**Band gap, volume per atom and density in crystals that contain scandium**

Here we compare band gap, volume per atom and density for 18 crystals that contain scandium. The values come from calculations with PBEsol, run in Quantum ESPRESSO. Mean atomic mass needs no calculation. The formula alone gives it.

| crystal | band gap (eV) | volume per atom (Å³) | mean atomic mass (u) | density (g/cm³) |
|---|---|---|---|---|
| LiScN2F2 (P2_1/c) | 0.0 | 11.531 | 19.65 | 2.830 |
| ScAl2InS6 (Cm) | 1.4 | 20.369 | 40.61 | 3.311 |
| Sc2CdS4 (spinel) | 0.8 | 21.709 | 47.22 | 3.612 |
| YSc3B8 (P6/mmm) | 0.0 | 10.357 | 25.85 | 4.145 |
| Sc3AlN4 (I4/mmm) | 0.3 | 10.540 | 27.23 | 4.291 |
| YScAl2O6 (P-3m1) | 3.9 | 10.946 | 28.38 | 4.306 |
| Sc2SeS (R-3m) | 0.0 | 18.322 | 50.24 | 4.553 |
| YScAl2O6 (R32) | 4.1 | 9.701 | 28.38 | 4.858 |
| Sc3Al3Ga2Ru (P-62m) | 0.0 | 17.252 | 50.70 | 4.880 |
| Y2Sc5N7 (R-3m) | 0.0 | 12.018 | 35.76 | 4.941 |
| KScSn2O6 (Amm2) | 1.2 | 13.339 | 41.75 | 5.197 |
| Ca2ScTaO6 (Fm-3m) | 3.2 | 12.729 | 40.21 | 5.245 |
| ScTlS2 (R-3m) | 0.6 | 22.200 | 78.36 | 5.862 |
| MgSc2Tl (Heusler) | 0.0 | 21.905 | 79.65 | 6.038 |
| ScInBN3 (P3m1) | 1.1 | 9.658 | 35.43 | 6.092 |
| Sc4Cu3Au (Im-3m) | 0.0 | 17.169 | 70.93 | 6.860 |
| MgScPtSi (P6_3mc) | 0.0 | 17.283 | 73.11 | 7.024 |
| Ba2ScBiO6 (Fm-3m) | 1.8 | 14.592 | 62.46 | 7.108 |

Crystals with a higher mean atomic mass mostly have a higher density as well. The trend is not strict. Take Sc2SeS and ScInBN3. Sc2SeS has the higher mean atomic mass, 50.24 u against 35.43 u. But its density is lower, 4.553 g/cm³ against 6.092 g/cm³. Density depends on two things: mean atomic mass and volume per atom. The atoms of Sc2SeS are heavier than those of ScInBN3. They also take up more room, 18.322 Å³ against 9.658 Å³. That makes Sc2SeS the less dense crystal. Sc2CdS4 and YScAl2O6 (R32) also break the pattern. Sc2CdS4 has the higher mean atomic mass, 47.22 u against 28.38 u. Yet its density is lower: 3.612 g/cm³ against 4.858 g/cm³. Of the two, Sc2CdS4 has the heavier atoms. Still, it is the less dense one. Its atoms take up more room: 21.709 Å³ per atom against 9.701 Å³ for YScAl2O6 (R32). Density is mean atomic mass over volume per atom, so this explains it. Ba2ScBiO6 has the highest density in the table, at 7.108 g/cm³. LiScN2F2 has the lowest density, at 2.830 g/cm³.